For 14 films with (11-20) faces, the electron affinity, minimum direct gap and ionisation energy were calculated with HSE06 using VASP. The results are given below. Prior to these calculations, the structures were relaxed with r2SCAN.

```
crystal	crystal structure	film	electron affinity (eV)	minimum direct gap (eV)	ionisation energy (eV)
ScAlN2(11-20)	R3m	8.2 Å	2.0	2.84	4.79
LaSeF(11-20)	P6_3/mmc	6.3 Å	2.3	2.82	5.15
SrZrPI(11-20)	R3m	4.0 Å	2.5	0.40	2.78
Mg2Cd3Te5(11-20)	R3m	4.6 Å	3.1	3.06	6.13
ScInO3(11-20)	R3m	6.8 Å	3.2	4.03	7.07
Zn2BeSe2S(11-20)	P3m1	5.7 Å	3.5	3.29	6.54
ZnMoN2(11-20)	P6_3/mmc	7.2 Å	3.5	0.75	4.23
Sn3Te2Se(11-20)	P-3m1	4.4 Å	3.5	1.67	5.03
Sn3TeSeS(11-20)	P3m1	8.5 Å	3.5	1.53	4.81
GaInSb2(11-20)	R3m	4.5 Å	3.6	1.93	5.24
GaInP2(11-20)	P3m1	10.0 Å	3.6	2.29	5.70
Al4Sb3As(11-20)	R3m	10.7 Å	4.2	1.59	5.37
ZnCdO2(11-20)	R3m	6.9 Å	4.4	2.20	6.63
Al4GaSb2As3(11-20)	R3m	6.2 Å	4.8	0.81	5.53
```

ScInO3(11-20) shows the highest ionisation energy, 7.07 eV, while SrZrPI(11-20) shows the lowest ionisation energy, 2.78 eV. The ionisation energy and the minimum direct gap generally rise together across the table. The tendency does not hold for Al4GaSb2As3(11-20) and ScAlN2(11-20). The ionisation energy of Al4GaSb2As3(11-20) is higher, 5.53 eV against 4.79 eV, but its minimum direct gap, 0.81 eV, is smaller than that of ScAlN2(11-20), 2.84 eV.